**On the formation energy, volume per atom and net spin moment per atom outside the frozen 4f shells of crystals that contain iron**

What follows is a table of 12 crystals that contain iron together with their formation energy, volume per atom and net spin moment per atom outside the frozen 4f shells. The values are not measured but calculated, using PBE as implemented in VASP 6.6.1.

```json
[
  {"crystal": "Tb2Tl3Fe8Co6", "structure": "R-3m", "formation energy (eV/atom)": 0.287, "volume per atom (Å³)": 15.4, "net moment per atom, without frozen 4f (μB)": 1.36},
  {"crystal": "TmFe4B", "structure": "P6/mmm", "formation energy (eV/atom)": -0.258, "volume per atom (Å³)": 12.8, "net moment per atom, without frozen 4f (μB)": 1.27},
  {"crystal": "HoFe3Ge2", "structure": "P6/mmm", "formation energy (eV/atom)": -0.358, "volume per atom (Å³)": 15.1, "net moment per atom, without frozen 4f (μB)": 0.00},
  {"crystal": "Dy3Fe2Si3", "structure": "Cmcm", "formation energy (eV/atom)": -0.664, "volume per atom (Å³)": 18.2, "net moment per atom, without frozen 4f (μB)": 0.00},
  {"crystal": "DyFe4C4", "structure": "P4_2/n", "formation energy (eV/atom)": 0.022, "volume per atom (Å³)": 9.7, "net moment per atom, without frozen 4f (μB)": 0.22},
  {"crystal": "SmAl8Fe4", "structure": "I4/mmm", "formation energy (eV/atom)": -0.416, "volume per atom (Å³)": 14.8, "net moment per atom, without frozen 4f (μB)": 0.42},
  {"crystal": "NdSmFe17", "structure": "R3m", "formation energy (eV/atom)": 0.034, "volume per atom (Å³)": 13.8, "net moment per atom, without frozen 4f (μB)": 2.09},
  {"crystal": "Dy3Fe2Si7", "structure": "Cmmm", "formation energy (eV/atom)": -0.617, "volume per atom (Å³)": 16.7, "net moment per atom, without frozen 4f (μB)": 0.00},
  {"crystal": "HoFe4Si6", "structure": "I-42m", "formation energy (eV/atom)": -0.494, "volume per atom (Å³)": 13.9, "net moment per atom, without frozen 4f (μB)": 0.08},
  {"crystal": "TmGa4Fe", "structure": "Cmcm", "formation energy (eV/atom)": -0.360, "volume per atom (Å³)": 17.1, "net moment per atom, without frozen 4f (μB)": 0.00},
  {"crystal": "Tb3Fe4Pb4", "structure": "Immm", "formation energy (eV/atom)": -0.009, "volume per atom (Å³)": 22.2, "net moment per atom, without frozen 4f (μB)": 0.91},
  {"crystal": "ErZr4Fe5Sn5", "structure": "R3m", "formation energy (eV/atom)": -0.172, "volume per atom (Å³)": 20.8, "net moment per atom, without frozen 4f (μB)": 0.67}
]
```

The formation energies range from -0.664 eV/atom for Dy3Fe2Si3 up to 0.287 eV/atom for Tb2Tl3Fe8Co6. A tendency can be seen between the two properties, in that a higher formation energy usually comes with a larger net spin moment per atom outside the frozen 4f shells. The tendency does not hold everywhere. Compared with TmFe4B, DyFe4C4 has the higher formation energy (0.022 eV/atom against -0.258 eV/atom) but a net spin moment per atom outside the frozen 4f shells that is smaller, 0.22 μB against 1.27 μB. The comparison of HoFe3Ge2 with HoFe4Si6 also runs against the trend. With a formation energy of -0.358 eV/atom, HoFe3Ge2 exceeds the -0.494 eV/atom of HoFe4Si6 and thus has the higher formation energy, but its net spin moment per atom outside the frozen 4f shells (0.00 μB) is smaller than the value of 0.08 μB obtained for HoFe4Si6. Among the 3 crystals that contain silicon, the formation energy is -0.592 eV/atom on average, while the remaining crystals give a mean of -0.137 eV/atom.

Volumes calculated with PBE tend to be slightly larger than measured, so the resulting densities are slightly too low.